**Films with (110) faces that contain selenium: electron affinity, minimum direct gap and surface energy**

Listed below are electron affinity, minimum direct gap and surface energy of 9 films with (110) faces that contain selenium. Every value was calculated with PBEsol using VASP 6.6.1.

```
crystal,crystal structure,film,electron affinity (eV),minimum direct gap (eV),surface energy (J/m²)
BeSe(110),zinc blende,10.9 Å,3.72,2.8,0.622
Pb5Te2Se3(110),C2/m,8.3 Å,3.81,0.9,0.417
Pb3TeSe2(110),P2/m,7.6 Å,4.17,0.8,0.414
InCuSe2(110),I-42d,12.2 Å,4.55,0.5,0.410
SnSe(110),rock salt,8.4 Å,3.95,0.7,0.320
SrMgSe2(110),P4/mmm,5.9 Å,3.32,1.5,0.291
GeSnTeSe(110),P4mm,11.8 Å,3.80,0.6,0.216
CsKSe(110),half-Heusler,11.3 Å,1.60,1.8,0.180
Hg2SeS(110),Pmc2_1,7.4 Å,4.80,0.6,0.174
```

The electron affinity is largest for Hg2SeS(110) (4.80 eV) and smallest for CsKSe(110) (1.60 eV). The minimum direct gap and the electron affinity tend to move in opposite directions: a crystal whose minimum direct gap is larger usually has a smaller electron affinity. Against the trend, the electron affinity of Pb3TeSe2(110) (4.17 eV) is larger than that of GeSnTeSe(110) (3.80 eV), even though the minimum direct gap of Pb3TeSe2(110) is larger, 0.8 eV against 0.6 eV.